Below are the Young's modulus, elastic constant C11 and formation energy of 12 crystals that contain sulfur. None of these values is measured: each was calculated with PET-MAD-S 1.6, using UPET 0.3.1.

| crystal | structure | Young's modulus (GPa) | C11 (GPa) | formation energy (eV/atom) |
|---|---|---|---|---|
| Cs4SeS4 | P-43m | 19.54 | 28 | -0.883 |
| Ag3SI | R3 | 27.57 | 56 | -0.230 |
| In2TeS2 | I4_1md | 30.04 | 39 | -0.665 |
| Pt4Te3SeS4 | R3m | 54.07 | 82 | -0.447 |
| Zr4Te3SeS4 | R3m | 55.96 | 74 | -1.498 |
| Li2ZnSiS4 | I-4 | 58.65 | 67 | -1.207 |
| NaBiSeS | R3m | 60.72 | 80 | -0.880 |
| Zn5Cd3S8 | P3m1 | 64.04 | 99 | -0.921 |
| NbGaS4 | R-3m | 72.05 | 147 | -0.519 |
| Cd5TeS4 | R-3m | 79.69 | 111 | -0.661 |
| Zn2AlCuS4 | I-42m | 85.93 | 102 | -1.007 |
| ReTeS | F-43m | 105.81 | 123 | -0.464 |

- Crystals with a higher elastic constant C11 tend to have a higher Young's modulus as well, although the trend is not perfect.
- Compare Pt4Te3SeS4 with Li2ZnSiS4: Pt4Te3SeS4 has the higher elastic constant C11 (82 GPa against 67 GPa) but the lower Young's modulus (54.07 GPa against 58.65 GPa).
- The highest Young's modulus here is that of ReTeS, 105.81 GPa, and the lowest is found for Cs4SeS4, 19.54 GPa.